# Table of Young's modulus and maximum zone-centre phonon frequency without LO shift for crystals of four elements

The Young's modulus and maximum zone-centre phonon frequency without LO shift were calculated for 20 crystals of four elements. The method is SevenNet-0. The program is SevenNet.

```
crystal             Young's modulus (GPa)  max. phonon at Γ, no LO shift (cm⁻¹)
BaAuSi2Ge (I4mm)                    35.94                                   254
ZnCdSn2O4 (P4/mmm)                  68.71                                   273
Zn2InAgS4 (I-42m)                   55.25                                   293
Mg4Te2SeS (Pm)                      41.31                                   314
MgZn6CdS8 (P-42m)                   71.11                                   335
GaIn3Sb2P2 (R3m)                    42.51                                   336
HfTiSiGe (Pm)                      141.36                                   339
NiPdPt2Si4 (Pm)                     97.56                                   351
La6ZnInC2 (P4/mmm)                  44.31                                   362
Al4CoNiIr2 (Cmmm)                  111.82                                   376
Zn3Be3Se2S4 (Cm)                    90.01                                   529
Hf2VCN2 (P-3m1)                    182.20                                   553
K2CuAuO4 (Amm2)                     41.84                                   587
Zn2AlIn3O8 (R-3m)                  147.83                                   594
Ca2VCoO6 (P4/mmm)                  158.06                                   635
Ti2GaCuO6 (R3)                     140.25                                   645
La2YAlO6 (C2/m)                    126.02                                   659
HfTi2WC4 (C2/m)                    286.12                                   662
LaLuSc2O6 (P-3m1)                  156.74                                   717
YTi2AgO6 (Pmn2_1)                  132.21                                   738
```

Crystals with a higher maximum zone-centre phonon frequency without LO shift mostly have a higher Young's modulus. The tendency does not hold for K2CuAuO4 and HfTiSiGe. The maximum zone-centre phonon frequency without LO shift of K2CuAuO4 is higher (587 cm⁻¹, against 339 cm⁻¹ for HfTiSiGe). Its Young's modulus is lower (41.84 GPa, against 141.36 GPa). The trend likewise fails for YTi2AgO6 and Hf2VCN2. With 738 cm⁻¹, YTi2AgO6 has a higher maximum zone-centre phonon frequency without LO shift than Hf2VCN2 at 553 cm⁻¹. But YTi2AgO6 has a lower Young's modulus: 132.21 GPa against 182.20 GPa. The largest value of the Young's modulus is 286.12 GPa, for HfTi2WC4. The smallest is 35.94 GPa, for BaAuSi2Ge. Some of these crystals exist only on paper. Calculations of this kind do not show which ones can be made.